### Computed transverse speed of sound, mean nearest-neighbour distance and shear modulus for crystals that contain antimony

For 6 crystals that contain antimony, the transverse speed of sound, mean nearest-neighbour distance and shear modulus were calculated with PET-OMAD-S. The calculations were performed with UPET 0.3.1, and the results are collected in the table.

| crystal | transverse speed of sound (km/s) | mean nearest-neighbour distance (Å) | shear modulus (GPa) |
|---|---|---|---|
| AlGaIn2Sb4 (I-4) | 2.052 | 2.697 | 22.5 |
| Ga3In2Sb2As3 (Imm2) | 2.128 | 2.567 | 25.1 |
| AlGa4Sb4As (Cm) | 2.357 | 2.576 | 29.2 |
| Sc2BiSb (P4/mmm) | 2.289 | 2.933 | 36.2 |
| Sc4Sb3As (Pm-3m) | 2.650 | 2.859 | 38.7 |
| Y4Sb2AsP (P2/m) | 2.726 | 2.897 | 42.5 |

In general, a larger mean nearest-neighbour distance is accompanied by a higher shear modulus. This trend is not followed by AlGaIn2Sb4 and Ga3In2Sb2As3. For AlGaIn2Sb4, the mean nearest-neighbour distance is 2.697 Å and the shear modulus is 22.5 GPa, while for Ga3In2Sb2As3 they are 2.567 Å and 25.1 GPa. Thus the mean nearest-neighbour distance of AlGaIn2Sb4 is larger, but its shear modulus is lower. Of the crystals listed, Sc2BiSb has the largest mean nearest-neighbour distance (2.933 Å) and Ga3In2Sb2As3 the smallest mean nearest-neighbour distance (2.567 Å).